Using UPET 0.3.1 at the PET-OMAD-S level, we calculated the mean nearest-neighbour distance and surface energy of 9 films with (001) faces that contain selenium. The table summarizes the results.

| crystal | crystal structure | film | mean nearest-neighbour distance (Å) | surface energy (J/m²) |
|---|---|---|---|---|
| CdSe(001) | rock salt | 8.6 Å | 2.7660 | 0.317 |
| Pb3Te2Se(001) | Immm | 20.1 Å | 3.0766 | 0.363 |
| MgSe(001) | rock salt | 8.2 Å | 2.6670 | 0.398 |
| YSe(001) | rock salt | 8.5 Å | 2.7687 | 0.493 |
| PdPtSe4(001) | P2_1/c | 8.9 Å | 2.3893 | 0.598 |
| PdSeS(001) | P2_1/c | 5.7 Å | 2.2409 | 0.652 |
| Ni3Se4(001) | C2/m | 15.8 Å | 2.3226 | 1.054 |
| OsSbSe(001) | P2_1/c | 8.9 Å | 2.4554 | 1.178 |
| OsSe2(001) | Pa-3 | 5.9 Å | 2.4028 | 1.208 |

Among these crystals, the mean nearest-neighbour distance of Pb3Te2Se(001) is largest, at 3.0766 Å. That of PdSeS(001) is smallest, at 2.2409 Å. In most cases, the mean nearest-neighbour distance is smaller where the surface energy is higher.

The trend does not hold for OsSe2(001) and PdSeS(001). Although the surface energy of OsSe2(001) is higher (1.208 J/m² versus 0.652 J/m²), its mean nearest-neighbour distance, 2.4028 Å, is larger than that of PdSeS(001), 2.2409 Å. OsSbSe(001) and PdPtSe4(001) break the trend as well: the surface energy of OsSbSe(001) is higher (1.178 J/m² against 0.598 J/m²), while its mean nearest-neighbour distance is larger (2.4554 Å against 2.3893 Å).